The table below collects the density, density of states near the Fermi level, lattice parameter a and band gap for 7 crystals of space group Fmmm that contain sulfur, computed with r2SCAN in VASP 6.6.1.

```
crystal     density (g/cm³)  DOS within 0.2 eV of the Fermi level (states/eV per atom)  a (Å)  band gap (eV)
Hg2TeS                 8.79                                                       0.46  7.329           0.00
Pb2TeS                 8.17                                                       0.16  7.775           0.00
GaTlTeS                6.59                                                       0.20  7.164           0.00
Cs2PtSn2S4             4.58                                                       0.58  5.942           0.00
Rb2Cu3S4               3.77                                                       0.86  6.205           0.00
GaAuTeS                7.84                                                       0.57  7.002           0.00
Al2TeS                 3.45                                                       0.10  6.260           0.00
```

On the whole, lattice parameter a and density go up together, in the sense that crystals whose lattice parameter a is larger mostly have a higher density. Take Al2TeS and Cs2PtSn2S4, though. The lattice parameter a of Al2TeS is larger, 6.260 Å to 5.942 Å, but its density, at 3.45 g/cm³, is lower than the 4.58 g/cm³ of Cs2PtSn2S4. Of all the crystals here, Pb2TeS gives the largest lattice parameter a, 7.775 Å, and Cs2PtSn2S4 the smallest lattice parameter a, 5.942 Å. Calculations like these do not tell us whether every one of these crystals can actually be made, and some exist only on paper.